Band gap and electronic permittivity of crystals of space group Pnnm

For this part of the report, 10 crystals of space group Pnnm were calculated with r2SCAN in the unnamed plane-wave code, and their band gap and electronic permittivity are given in the table. The mean atomic mass followed from the formula and was therefore not one of the calculated results.

```
crystal  band gap (eV)  mean atomic mass (u)  electronic relative permittivity
AlS              2.118                 29.52                             5.289
InS              1.792                 73.44                             7.828
GaS              2.127                 50.89                             6.339
CN               4.131                 13.01                             5.051
CaI2             3.981                 97.96                             3.553
AlSe             1.901                 52.98                             6.021
Mg2C3            1.987                 16.93                             5.148
InSe             1.259                 96.90                             9.733
SiN              2.050                 21.05                             4.836
SrCl2            6.059                 52.84                             2.499
```

I found that a higher electronic permittivity usually went together with a smaller band gap. This did not hold for GaS and Mg2C3. The electronic permittivity of GaS was higher, 6.339 against 5.148, yet its band gap was larger, 2.127 eV against 1.987 eV. The electronic permittivity increased steadily along the series AlS 5.289, GaS 6.339, InS 7.828, in which one element moved down its group.